### Films that contain iron, computed work function and net spin moment per atom

This table covers 10 films that contain iron. The columns give work function and net spin moment per atom, calculated with PBEsol in GPAW 26.7.0.

| crystal | crystal structure | film | work function (eV) | net moment per atom (μB) |
|---|---|---|---|---|
| FeP(100) | Pnma | 5.1 Å | 5.100 | 0.6 |
| FeRh(110) | – | 8 Å, Fe at the surface | 4.934 | 2.1 |
| FeSiGe(010) | Ima2 | 8.5 Å | 4.877 | 0.3 |
| Fe3Ge(111) | – | 8 Å, Fe at the surface | 4.784 | 1.7 |
| FeMo2(11-20) | CdI2 type | 10.9 Å | 4.747 | 0.8 |
| MnFe2Co(110) | P4/mmm | 5.9 Å | 4.737 | 2.2 |
| CrFeSb2(10-10) | P-3m1 | 6.8 Å | 4.637 | 1.1 |
| V2FeRu(110) | P4/mmm | 4.1 Å | 4.636 | 0.0 |
| LiFeO2(11-20) | R-3m | 5.6 Å | 4.042 | 0.7 |
| Be2Fe(10-10) | P6_3/mmc | 3.6 Å | 3.707 | 0.7 |

The net spin moment per atom is largest for MnFe2Co(110) (2.2 μB) and smallest for V2FeRu(110) (0.0 μB). The work function and the net spin moment per atom show no clear relation in this table. For Fe3Ge(111) and FeMo2(11-20), the work function is close: 4.784 eV and 4.747 eV. The net spin moment per atom, however, is 1.7 μB for Fe3Ge(111) and 0.8 μB for FeMo2(11-20).